Here are 9 crystals of space group P4_2/mnm that contain oxygen, each with its lattice parameter a, effective electron mass, effective hole mass and maximum zone-centre phonon frequency without LO shift. None of these numbers is measured. They come from PBEsol calculations that I ran in Quantum ESPRESSO 7.5.

| crystal | a (Å) | electron mass (mₑ) | hole mass (mₑ) | max. phonon at Γ, no LO shift (cm⁻¹) |
|---|---|---|---|---|
| SnO2 | 4.78 | 0.2 | 1.40 | 733.8 |
| GeO2 | 4.42 | 0.2 | 1.28 | 819.4 |
| MgAs2O6 | 4.45 | 0.3 | 1.54 | 821.1 |
| MgO | 5.51 | 0.4 | 1.95 | 601.2 |
| MgP2O6 | 4.24 | 0.5 | 1.66 | 979.0 |
| BeO | 4.61 | 0.6 | 1.21 | 974.7 |
| HfO2 | 4.82 | 0.7 | 2.01 | 795.2 |
| Ta2ZnO6 | 4.74 | 0.9 | 1.88 | 880.9 |
| MgTa2O6 | 4.72 | 1.7 | 1.96 | 879.0 |

If I sort the table by maximum zone-centre phonon frequency without LO shift, MgP2O6 comes out on top at 979.0 cm⁻¹ and MgO at the bottom at 601.2 cm⁻¹. I see a general tendency for the lattice parameter a to be smaller when the maximum zone-centre phonon frequency without LO shift is higher. It is a tendency, not a law. Ta2ZnO6 and GeO2 break the pattern. With 880.9 cm⁻¹, Ta2ZnO6 has the higher maximum zone-centre phonon frequency without LO shift (against 819.4 cm⁻¹ for GeO2), while its lattice parameter a of 4.74 Å is larger than the 4.42 Å of GeO2.